Results for crystals that contain tungsten: density of states near the Fermi level, Fermi velocity and mean nearest-neighbour distance

I computed the density of states near the Fermi level, Fermi velocity and mean nearest-neighbour distance for 8 crystals that contain tungsten with PBE, using the unnamed code, and collect the results in the following table. Unlike the other columns, the mean atomic mass comes from the formula and not from any calculation.

\begin{tabular}{lrrrr}
\hline
crystal & mean atomic mass (u) & DOS within 0.2 eV of the Fermi level (states/eV per atom) & mean Fermi velocity (×10⁵ m/s) & mean nearest-neighbour distance (Å) \\
\hline
TiWSiC (R3m) & 67.95 & 0.744 & 3.817 & 2.2517 \\
HfWSi2 (P-6m2) & 104.62 & 0.458 & 4.298 & 2.6184 \\
NbWMo2 (Cmm2) & 117.16 & 0.484 & 6.854 & 2.7340 \\
TaWSiC (R3m) & 101.22 & 0.721 & 4.151 & 2.2801 \\
RuW (P4/mmm) & 142.45 & 1.005 & 5.859 & 2.7522 \\
Pt3W (I4/mmm) & 192.27 & 0.716 & 4.115 & 2.7712 \\
NiPtW2 (C2/m) & 155.36 & 0.879 & 4.447 & 2.6842 \\
WMo (Imma) & 139.90 & 0.525 & 7.105 & 2.7462 \\
\hline
\end{tabular}

Among these crystals, the mean nearest-neighbour distance of Pt3W is largest, at 2.7712 Å, while that of TiWSiC is smallest, at 2.2517 Å. In most cases, the crystal with the larger mean nearest-neighbour distance also has the higher mean atomic mass. Not every pair follows this. For WMo the mean nearest-neighbour distance is 2.7462 Å and for NiPtW2 it is 2.6842 Å, so WMo has the larger mean nearest-neighbour distance, yet the mean atomic mass of WMo, 139.90 u, is lower than that of NiPtW2, 155.36 u. For RuW the mean nearest-neighbour distance is 2.7522 Å, for Pt3W it is 2.7712 Å, nearly the same value. The mean atomic mass, in contrast, is 142.45 u for RuW and 192.27 u for Pt3W.